Below you will find 13 crystals of space group P-4m2 that contain tellurium, each with its mean nearest-neighbour distance, band gap, density and lattice parameter c. These numbers were calculated, not measured: the method is SCAN, and the program is VASP.

| crystal | mean nearest-neighbour distance (Å) | band gap (eV) | density (g/cm³) | c (Å) |
|---|---|---|---|---|
| NaZnCuTe2 | 2.7282 | 0.7 | 5.345 | 6.5180 |
| NaCdCuTe2 | 2.8283 | 0.6 | 5.371 | 6.8132 |
| Cd2TeSe | 2.7121 | 0.8 | 5.656 | 6.2793 |
| HgZnTe2 | 2.6887 | 0.2 | 6.969 | 6.3014 |
| K3NaTe2 | 3.4284 | 2.5 | 2.603 | 7.9586 |
| Mg2TeSe | 2.6418 | 2.5 | 3.579 | 6.1718 |
| ZnCdTe2 | 2.6966 | 1.2 | 5.724 | 6.3551 |
| Hg2TeS | 2.6489 | 0.0 | 7.800 | 6.1783 |
| Be2TeSe | 2.3101 | 2.2 | 4.725 | 5.3963 |
| Zn2TeS | 2.4362 | 1.3 | 5.119 | 5.6774 |
| KNa3Te2 | 3.2172 | 2.5 | 2.873 | 7.4635 |
| MgZnTe2 | 2.6902 | 2.0 | 4.636 | 6.3226 |
| NaCuHgTe2 | 2.8213 | 0.0 | 6.457 | 6.6683 |

Of all the crystals in the table, Hg2TeS has the highest density, 7.800 g/cm³, and K3NaTe2 has the lowest, 2.603 g/cm³. The density and the band gap tend to move in opposite directions: where the density is higher, the band gap is mostly smaller. ZnCdTe2 and NaZnCuTe2 go against this. With 5.724 g/cm³, ZnCdTe2 has the higher density (for NaZnCuTe2 it is 5.345 g/cm³), but the band gap of ZnCdTe2, 1.2 eV, is larger than that of NaZnCuTe2, 0.7 eV. We can split the table into two groups: 3 crystals that contain mercury, with a mean density of 7.075 g/cm³, and the rest, with a mean of 4.563 g/cm³.